For 6 crystals of space group P-62m, the table gives the minimum direct gap and effective electron mass. The calculations used PBE as implemented in Quantum ESPRESSO. Unlike the other columns, the mean atomic mass comes from the formula, not from the calculations.

| crystal | minimum direct gap (eV) | electron mass (mₑ) | mean atomic mass (u) |
|---|---|---|---|
| K5NaTe3 | 1.11 | 0.245 | 66.8 |
| KS | 1.78 | 0.524 | 35.6 |
| K5NaS3 | 1.42 | 0.315 | 35.0 |
| Sc5GaN6 | 0.85 | 0.478 | 31.5 |
| BaBPF10 | 7.21 | 0.718 | 28.4 |
| NaS | 1.66 | 0.382 | 27.5 |

There is a tendency for the effective electron mass to increase with the minimum direct gap. For K5NaS3 and Sc5GaN6 the order is not as expected. K5NaS3 has a larger minimum direct gap (1.42 eV against 0.85 eV) and a smaller effective electron mass (0.315 mₑ against 0.478 mₑ).